### Computed product of resistivity and mean free path, density and Drude plasma energy for crystals that contain rhodium

Listed below are 17 crystals that contain rhodium together with their product of resistivity and mean free path, density and Drude plasma energy. These quantities were computed at the PBE level, and VASP was used for all calculations.

```
crystal     structure  resistivity × mean free path (×10⁻¹⁶ Ω m²)  density (g/cm³)  Drude plasma energy (eV)
TiAl2Rh          R-3m                                         9.0              5.5                     4.460
TiAl2Rh        P4/mmm                                        10.3              5.7                     4.646
Ti2AlRh        P4/mmm                                         9.0              6.0                     4.237
SrRh2P2        I4/mmm                                        13.8              6.3                     4.209
CaRh2P2        I4/mmm                                        22.9              6.4                     2.769
Al2CuRh       Heusler                                         8.3              6.8                     7.205
LiRh          WC type                                         7.4              6.8                     6.991
RhO2           rutile                                        11.3              7.0                     3.582
Al3NiRhRu        P4mm                                        16.7              7.3                     4.299
AlNiRh           P3m1                                         9.2              8.0                     5.229
Al3PtRh2         Cmmm                                        13.0              9.6                     5.860
Cd2AgRh       Heusler                                         9.8             10.1                     6.330
NbRh           P4/mmm                                         5.8             10.3                     7.470
NiRhRu           P3m1                                         4.8             11.1                     6.890
CoRhRu2         P-6m2                                         5.7             11.5                     6.367
Pd3Rh      Cu3Au type                                         4.2             11.7                     7.228
RhIr3      Cu3Au type                                         3.9             19.6                     9.572
```

Among the crystals considered, RhIr3 has the highest density, at 19.6 g/cm³, while the lowest density, 5.5 g/cm³, is obtained for TiAl2Rh (R-3m). Crystals with a higher Drude plasma energy tend to have a higher density as well.

A deviation is observed for TiAl2Rh (P4/mmm) compared with RhO2. Its Drude plasma energy is higher (4.646 eV against 3.582 eV), but its density (5.7 g/cm³) is lower than that of RhO2 (7.0 g/cm³). An additional counterexample is provided by Al2CuRh relative to Al3PtRh2. The higher Drude plasma energy is found for Al2CuRh (7.205 eV, as opposed to 5.860 eV), while the density of Al2CuRh, at 6.8 g/cm³, is lower than that of Al3PtRh2 at 9.6 g/cm³. A mean density of 5.7 g/cm³ is obtained for the 3 crystals that contain titanium, and one of 9.5 g/cm³ for the remaining crystals.